## Computed mean nearest-neighbour distance, density and formation energy of selected crystals that contain oxygen

The mean nearest-neighbour distance, density and formation energy given here for 21 crystals that contain oxygen are calculated values (SevenNet-0+D3(BJ), SevenNet). Mean atomic masses were computed from the formula of each crystal and are not results of the calculations.

| crystal | mean nearest-neighbour distance (Å) | mean atomic mass (u) | density (g/cm³) | formation energy (eV/atom) |
|---|---|---|---|---|
| MgH2O2 (P-3m1) | 1.196 | 11.66 | 2.377 | -1.838 |
| Si3CO8 (Cmmm) | 1.637 | 18.69 | 4.063 | -1.852 |
| Li4GeS3O (Cmc2_1) | 2.041 | 23.62 | 2.490 | -1.339 |
| TiGeO4 (Cmmm) | 1.917 | 30.75 | 5.076 | -2.428 |
| ZrTiO4 (Pmmm) | 2.010 | 33.85 | 4.735 | -3.175 |
| ZrHfTi2O8 (I-4m2) | 1.860 | 41.12 | 5.518 | -3.212 |
| GeSnO4 (P6_3mc) | 1.764 | 42.56 | 2.824 | -1.391 |
| BaAlGaO4 (P6_3) | 1.929 | 42.58 | 4.521 | -2.715 |
| CsCdCO3F (P-6m2) | 1.853 | 46.33 | 4.835 | -1.752 |
| LiTaO3 (R-3c) | 1.969 | 47.18 | 7.314 | -2.779 |
| HfSiSn2O8 (C2/m) | 1.912 | 47.67 | 7.084 | -2.420 |
| Sr2ZrSnO6 (C2/m) | 2.165 | 48.12 | 5.779 | -2.894 |
| SnO2 (Pbcn) | 2.053 | 50.24 | 6.855 | -1.790 |
| HfGeO4 (Pc) | 1.876 | 52.52 | 8.271 | -2.679 |
| SrTeO3 (P2_1/m) | 2.039 | 52.64 | 5.347 | -2.056 |
| Sb2O3 (Pccn) | 2.030 | 58.30 | 5.987 | -1.420 |
| Ba2TiPbO6 (P4/mmm) | 2.198 | 62.57 | 7.202 | -2.502 |
| HfCdO3 (R3c) | 2.094 | 67.78 | 8.746 | -2.618 |
| HfO2 (P4_2/nmc) | 2.066 | 70.16 | 10.570 | -3.613 |
| Au2O3 (Fdd2) | 2.013 | 88.39 | 10.870 | -0.057 |
| HgO (zinc blende) | 2.270 | 108.29 | 9.980 | -0.268 |

With some exceptions, the crystals with a higher mean atomic mass are also those with a larger mean nearest-neighbour distance. One deviation concerns HfGeO4 and Li4GeS3O: with 52.52 u against 23.62 u, HfGeO4 has the higher mean atomic mass, yet its mean nearest-neighbour distance, 1.876 Å, is smaller than the 2.041 Å of Li4GeS3O. HgO has the largest mean nearest-neighbour distance of all entries, 2.270 Å, while MgH2O2 has the smallest mean nearest-neighbour distance, 1.196 Å.